**Crystals with the Heusler structure: lattice parameter a and density of states near the Fermi level**

The lattice parameter a and density of states near the Fermi level given here for 7 crystals with the Heusler structure are results of PBE calculations carried out with GPAW.

| crystal | a (Å) | DOS within 0.2 eV of the Fermi level (states/eV per atom) |
|---|---|---|
| Li2MgSn | 6.6872 | 0.2 |
| Mg2ZnAg | 6.6304 | 0.3 |
| Ta2OsMo | 6.4050 | 0.3 |
| Ta2RuRe | 6.3754 | 0.7 |
| MnInCu2 | 6.2022 | 0.4 |
| AlRu2Mo | 6.1145 | 1.0 |
| BePt2Si | 5.9443 | 0.4 |

Among the crystals listed, the density of states near the Fermi level is highest for AlRu2Mo at 1.0 states/eV per atom and lowest for Li2MgSn at 0.2 states/eV per atom. Crystals with a higher density of states near the Fermi level tend to have a smaller lattice parameter a. Ta2RuRe does not follow this tendency. Compared with BePt2Si, it has the higher density of states near the Fermi level (0.7 states/eV per atom against 0.4 states/eV per atom), but the larger lattice parameter a (6.3754 Å against 5.9443 Å).